The table holds calculated bulk modulus, volume per atom, formation energy and shear modulus. It covers 21 crystals that contain silicon. The calculations used PET-OMat-S in UPET.

```
crystal,structure,bulk modulus (GPa),volume per atom (Å³),formation energy (eV/atom),shear modulus (GPa)
SiGe4C,Cm,61.95,19.528,0.36,34
SiGe3Sn3C,R3m,59.71,23.903,0.33,32
Si3Sn2C5,P3m1,162.92,12.796,0.32,124
Si2GeC2,Cm,155.59,12.501,0.11,120
Ti2CrSiC4,P3m1,169.38,11.926,0.00,65
Zn3SiGe2C3S3,P31m,109.90,15.129,-0.03,72
Fe6SiGe2Sn3,P3m1,106.37,15.972,-0.04,59
ZnSiSbAs,C2,55.41,25.153,-0.05,33
Ta4Si3Ge,Pmmm,168.20,16.163,-0.17,77
Mg8SiGe2Sn,I4/mmm,45.27,22.876,-0.21,35
TiNiSi4,F222,134.50,13.325,-0.21,39
MgSiAs2,Pna2_1,57.24,24.203,-0.30,27
TaMnSi4,C2/m,175.26,13.257,-0.34,128
TaW3Si8,Immm,205.12,13.943,-0.34,152
ScVSi4,F222,120.88,14.548,-0.35,87
CoNi3Si8,Pm-3m,146.25,13.097,-0.40,46
ZrNiSiGe,Pmn2_1,101.18,15.570,-0.50,33
Ru4Si3Ge,R3,187.40,13.611,-0.51,83
FeSi,P2_13,218.04,10.988,-0.51,138
Zr3HfSi3Ge,Pm,135.71,17.895,-0.87,81
Zr7HfSi8,C2,139.19,17.640,-0.92,86
```

ZnSiSbAs has the largest volume per atom in the table, 25.153 Å³. FeSi has the smallest volume per atom, 10.988 Å³. The volume per atom and the bulk modulus tend to move in opposite directions. A larger volume per atom usually comes with a lower bulk modulus. Compare Ta4Si3Ge and TiNiSi4. The volume per atom of Ta4Si3Ge is larger: 16.163 Å³ against 13.325 Å³. But its bulk modulus is higher: 168.20 GPa against 134.50 GPa. TaW3Si8 is also an exception. Its volume per atom is larger than that of Si2GeC2, 13.943 Å³ against 12.501 Å³. Yet its bulk modulus is higher: 205.12 GPa against 155.59 GPa.